The following table summarises calculated density and volume per atom for 9 crystals that contain hydrogen, obtained with r2SCAN in VASP. Of the quantities in the table, the mean atomic mass is the one that follows from the formula rather than from a calculation.

```
crystal          structure  mean atomic mass (u)  density (g/cm³)  volume per atom (Å³)
ZrH3            Cu3Au type                    24              5.2                   7.5
SiH8N2F6             Fm-3m                    10              2.2                   7.8
NbH2              fluorite                    32              6.7                   7.8
LiH            zinc blende                     4              0.7                   9.9
NaSnH3    cubic perovskite                    29              3.3                  14.8
CaHCl               P4/nmm                    26              2.5                  16.7
SrAl2H2              P-3m1                    29              2.8                  16.7
BaAu2H2             P6/mmm                   107             10.4                  17.0
CaHI                P4/nmm                    56              3.8                  24.5
```

The mean atomic mass and the density broadly rise together. Where the mean atomic mass is higher, the density is usually higher too. Comparing SrAl2H2 with ZrH3 shows a departure from the tendency: SrAl2H2 has the higher mean atomic mass (29 u versus 24 u) but the lower density (2.8 g/cm³ versus 5.2 g/cm³). Density is the mean atomic mass divided by the volume per atom. For SrAl2H2 the mean atomic mass is higher than for ZrH3, but the volume per atom is larger still in proportion, 16.7 Å³ against 7.5 Å³. This is why SrAl2H2 is the less dense crystal. The density ranges from 0.7 g/cm³ for LiH to 10.4 g/cm³ for BaAu2H2.